Calculations with MACE-MPA-0 in MACE 0.3.16 provided the volume per atom and elastic constant C12 for the 8 crystals that contain aluminium in the following table.

| crystal | structure | volume per atom (Å³) | C12 (GPa) |
|---|---|---|---|
| AlInBN3 | P3m1 | 10.660 | 6997.6 |
| LuScAl2O6 | R3 | 10.634 | 151.6 |
| AlInO3 | P6_3/mmc | 11.228 | 138.7 |
| HfAlNi6 | P4/mmm | 12.132 | 127.0 |
| Al2Cd3O6 | R3m | 12.895 | 111.3 |
| TiAl2Cu | P4/mmm | 14.595 | 79.4 |
| Ti7Al4Ru3 | P4mm | 15.658 | 78.2 |
| Mn2ZnAl | P4/mmm | 13.363 | 57.2 |

Where the elastic constant C12 is higher, the volume per atom is in most cases smaller. Compared with LuScAl2O6, AlInBN3 has the higher elastic constant C12 (6997.6 GPa against 151.6 GPa), but its volume per atom, 10.660 Å³, is larger than the 10.634 Å³ of LuScAl2O6.